Crystals that contain sulfur and their band gap and effective hole mass

The table lists 10 crystals that contain sulfur together with their band gap and effective hole mass, as calculated with r2SCAN in the unnamed plane-wave code. Before these calculations, we relaxed all structures with r2SCAN+rVV10. Unlike the other columns, the mean atomic mass comes straight from the formula rather than from the calculations.

| crystal | structure | mean atomic mass (u) | band gap (eV) | hole mass (mₑ) |
|---|---|---|---|---|
| Bi4Sb2Te8S | C2/m | 142.2 | 0.443 | 0.2 |
| TiPtS4 | C2/m | 61.9 | 0.454 | 0.8 |
| Ga2GeSb2S7 | P3m1 | 56.7 | 0.520 | 0.6 |
| Mo4Te3S5 | Cm | 77.2 | 0.702 | 1.1 |
| Mo4TeS7 | Cm | 61.3 | 0.714 | 0.9 |
| W4Te5S3 | Cm | 122.5 | 0.886 | 1.5 |
| Ge4TeSe2S | Cm | 76.0 | 1.010 | 1.0 |
| PtSn2Se3S3 | Cm | 85.1 | 1.169 | 0.7 |
| SiPS3 | Pc | 31.0 | 1.865 | 1.7 |
| GePS3 | Pc | 40.0 | 2.378 | 1.4 |

Of the crystals in the table, SiPS3 has the largest effective hole mass, at 1.7 mₑ, and Bi4Sb2Te8S the smallest, at 0.2 mₑ. On the whole, the band gap follows the effective hole mass upward, although some crystals may not fit the trend. Compare Mo4Te3S5 with PtSn2Se3S3. The effective hole mass is larger for Mo4Te3S5 (1.1 mₑ against 0.7 mₑ), but the band gap of Mo4Te3S5 is smaller (0.702 eV against 1.169 eV).